Computed volume per atom and minimum direct gap for crystals of three elements

For 9 crystals of three elements, the volume per atom and minimum direct gap come from calculations with PBEsol in VASP 6.6.1. The table collects them. The formula alone gives the mean atomic mass. No calculation was needed for it.

```
crystal      structure  mean atomic mass (u)  volume per atom (Å³)  minimum direct gap (eV)
Si3Ge4Sn         P-4m2                  61.7                  22.9                      0.2
KFeSe2            C2/c                  63.2                  25.7                      0.5
GaInP2           I-42d                  61.6                  22.6                      1.1
LaAuS2            Pnnm                 100.0                  24.5                      1.4
AlCuS2        P6_3/mmc                  38.7                  18.2                      1.5
InBiO3             R-3                  74.4                  14.4                      1.6
KNaSe     half-Heusler                  47.0                  31.7                      2.1
Mg6ZnS7           R-3m                  31.1                  17.1                      2.2
CsNaCl2           Cmcm                  56.7                  29.9                      4.7
```

The volume per atom is largest for KNaSe (31.7 Å³) and smallest for InBiO3 (14.4 Å³). No clear link between the mean atomic mass and the volume per atom appears in these results.